# Crystals of two elements: volume per atom and density

The following table gives the volume per atom and density of 9 crystals of two elements, as calculated with TM in VASP 6.6.1. The mean atomic mass required no calculation of the crystal and was obtained from the formula alone.

```
crystal    structure  volume per atom (Å³)  density (g/cm³)  mean atomic mass (u)
AlN         wurtzite                10.392            3.275                    20
TiNi            Pmma                13.167            6.720                    53
MnFe          P4/mmm                10.267            8.958                    55
CeO2        fluorite                13.351            7.135                    57
HfO2        P4_2/nmc                10.967           10.624                    70
InAs        wurtzite                28.090            5.608                    95
Ag3Sn           Pmmn                18.163           10.109                   111
GaBi     zinc blende                31.469            7.353                   139
HfIr3     Cu3Au type                15.108           20.750                   189
```

The volume per atom was largest for GaBi, at 31.469 Å³, and smallest for MnFe, at 10.267 Å³. In most cases, a higher mean atomic mass was accompanied by a larger volume per atom. An exception to this tendency was HfIr3: its mean atomic mass was higher than that of InAs (189 u against 95 u), yet its volume per atom was smaller (15.108 Å³ against 28.090 Å³).